Computed electron affinity and minimum direct gap of films that contain oxygen

The table below collects the electron affinity and minimum direct gap of 10 films that contain oxygen, all of which were calculated at the LDA level with SIESTA 5.4.2. The crystal structures used here had previously been relaxed with PBE.

| crystal | crystal structure | film | electron affinity (eV) | minimum direct gap (eV) |
|---|---|---|---|---|
| ScAsO4(110) | I4_1/amd | 7.2 Å | 5.081 | 2.870 |
| AlGaO3(10-11) | R-3 | 8.1 Å | 5.000 | 2.532 |
| ZnGeO3(11-20) | R-3 | 5.0 Å | 5.478 | 1.891 |
| Y2O3(0001) | R-3c | 7.6 Å | 1.090 | 3.336 |
| LiTaO3(11-20) | R3c | 5.2 Å | 2.791 | 3.713 |
| Ag2SO4(001) | Fddd | 15.3 Å | 5.159 | 1.148 |
| SnO2(100) | P4_2/nmc | 7.2 Å | 6.799 | 0.406 |
| InGaZnO4(11-20) | R3m | 8.4 Å | 5.130 | 1.426 |
| AlInO3(100) | C2/m | 6.4 Å | 4.725 | 2.387 |
| ZrTiPb2O6(010) | Amm2 | 4.0 Å | 3.587 | 1.507 |

Taken together, the entries show the minimum direct gap falling as the electron affinity grows in most cases, so that a larger electron affinity mostly goes with a smaller minimum direct gap. A counterexample is provided by ScAsO4(110), whose electron affinity is larger than that of ZrTiPb2O6(010) (5.081 eV against 3.587 eV) while its minimum direct gap is larger (2.870 eV against 1.507 eV). The comparison of ZnGeO3(11-20) with InGaZnO4(11-20) also breaks the pattern: with 5.478 eV against 5.130 eV, ZnGeO3(11-20) has the larger electron affinity of the two, while its minimum direct gap (1.891 eV) is larger than that of InGaZnO4(11-20) (1.426 eV).